This table covers 6 films with (110) faces. It shows ionisation energy, band gap and electron affinity. Each value is an LAK result from VASP 6.6.1. Before these calculations, the crystal structures had been relaxed with another method, r2SCAN.

\begin{tabular}{lrrrrr}
\hline
crystal & crystal structure & film & ionisation energy (eV) & band gap (eV) & electron affinity (eV) \\
\hline
NbN(110) & I4\_1md & 6.1 Å & 3.0 & 0.35 & 2.656 \\
SrSe(110) & rock salt & 13.2 Å & 4.4 & 2.39 & 1.997 \\
Nb2O5(110) & C2/m & 11.0 Å & 7.0 & 2.85 & 4.142 \\
RbNaF2(110) & P4/mmm & 13.2 Å & 6.0 & 5.22 & 0.732 \\
LiCl(110) & rock salt & 14.3 Å & 7.2 & 5.83 & 1.331 \\
AlPO4(110) & C222\_1 & 5.1 Å & 8.9 & 6.55 & 2.303 \\
\hline
\end{tabular}

Compare the two ends. AlPO4(110) shows the largest band gap, 6.55 eV. NbN(110) shows the smallest band gap, 0.35 eV. As a rule, a higher ionisation energy goes with a larger band gap. Some crystals may not follow it. Not every crystal fits. Nb2O5(110) has a higher ionisation energy than RbNaF2(110) (7.0 eV against 6.0 eV), but a smaller band gap (2.85 eV against 5.22 eV).